We compute the change in volume per atom and distance to the site's neighbours of 15 point defects in crystals that contain antimony with PET-OMat-S, using UPET 0.3.1, and collect the results in the table.

| crystal | crystal structure | defect | change in volume (%) | mean distance to neighbours (Å) |
|---|---|---|---|---|
| LaSb2As3 | Amm2 | 16.7% Sn, +1.5% biaxial strain in the (10-10) plane | 2.24 | 3.0787 |
| Na2Mg2SbAs | Pmma | Ge-doped, cell of 24 atoms | −2.03 | 3.0024 |
| InAlSb2 | R3m | Cd-doped, cell of 28 atoms | −0.28 | 2.8091 |
| AlIn2Sb2As | P3m1 | Cd-doped, cell of 24 atoms | −0.52 | 2.7601 |
| GaIn4Sb3As2 | R3m | Hg-doped, cell of 30 atoms | −0.33 | 2.7575 |
| Al2Ga2InSb5 | R3m | Se-doped, cell of 30 atoms | −0.91 | 2.7320 |
| GaInSbP | R3m | Cd-doped, cell of 28 atoms | 0.16 | 2.7274 |
| ScNiSb | half-Heusler | Ir-doped, cell of 24 atoms | 2.08 | 2.6891 |
| GaBSb2 | R3m | Se-doped, cell of 28 atoms | 0.87 | 2.6518 |
| Ga8In2Sb5As5 | Cm | Al-doped, cell of 40 atoms | 0.02 | 2.6354 |
| AlIn2SbAs2 | P3m1 | Si-doped, cell of 24 atoms | −2.62 | 2.5786 |
| Al2Ga3Sb4As | Imm2 | 25% Se | −2.68 | 2.5701 |
| MnNi2Sb | Heusler | Ge-doped, cell of 32 atoms | −1.52 | 2.4857 |
| Ga3Sb2As | I-4m2 | Si-doped, cell of 30 atoms | −0.70 | 2.4544 |
| LiZn3SbO6 | R-3c | Cd-doped, cell of 44 atoms | 3.01 | 2.3481 |

In this table, the change in volume per atom and the distance to the site's neighbours show no clear relation. LaSb2As3 with 16.7% Sn shows the largest distance to the site's neighbours in the table (3.0787 Å), while Cd-doped LiZn3SbO6 shows the smallest (2.3481 Å).